Minimum direct gap, minimum optical phonon frequency and maximum zone-centre phonon frequency without LO shift of crystals of four elements

Listed here are 13 crystals of four elements and their minimum direct gap, minimum optical phonon frequency and maximum zone-centre phonon frequency without LO shift, each value calculated by VASP 6.6.1 with PBE+D3(BJ).

| crystal | structure | minimum direct gap (eV) | min. optical phonon at Γ (cm⁻¹) | max. phonon at Γ, no LO shift (cm⁻¹) |
|---|---|---|---|---|
| CaMgH4O4 | C2/m | 4.13 | -327.6 | 3738.1 |
| As2IBrO2 | P4mm | 1.24 | -149.4 | 466.9 |
| BaZrI2O2 | P4mm | 1.80 | -48.1 | 472.5 |
| AuBiAsCl | R3m | 1.01 | -40.8 | 278.6 |
| Bi2Sb2Se3S3 | R3m | 0.32 | 21.5 | 257.8 |
| LaBiSe2O | P4/nmm | 0.85 | 21.7 | 451.9 |
| ZrHfI4Cl4 | P2 | 1.94 | 25.0 | 359.8 |
| CuBiPCl | P3m1 | 1.06 | 25.0 | 286.6 |
| K2CaH2Cl2 | P4/mmm | 3.50 | 52.4 | 1207.9 |
| LuScCl2O2 | P4mm | 4.24 | 53.7 | 590.2 |
| LuAgNF | R3m | 0.94 | 71.3 | 486.5 |
| GeSnSe2S2 | Pm | 0.37 | 73.8 | 328.7 |
| PtSnSe2S2 | C2/m | 0.94 | 80.5 | 316.3 |

A larger minimum direct gap generally goes with a higher maximum zone-centre phonon frequency without LO shift here, though not in every case. ZrHfI4Cl4 and LuAgNF go against this: ZrHfI4Cl4 has the larger minimum direct gap (1.94 eV against 0.94 eV) but the lower maximum zone-centre phonon frequency without LO shift (359.8 cm⁻¹ against 486.5 cm⁻¹). CuBiPCl and LaBiSe2O give another counterexample. The minimum direct gap of CuBiPCl, 1.06 eV, is larger than the 0.85 eV of LaBiSe2O, while the maximum zone-centre phonon frequency without LO shift of CuBiPCl, 286.6 cm⁻¹, is lower than the 451.9 cm⁻¹ of LaBiSe2O. The minimum direct gap of LuScCl2O2, 4.24 eV, is the largest in the table. That of Bi2Sb2Se3S3, 0.32 eV, is the smallest. For the 4 crystals that contain selenium, mean minimum direct gap is 0.62 eV. For all others it is 2.21 eV. Where the table lists a negative frequency, the mode is imaginary, and the structure is not stable in this form.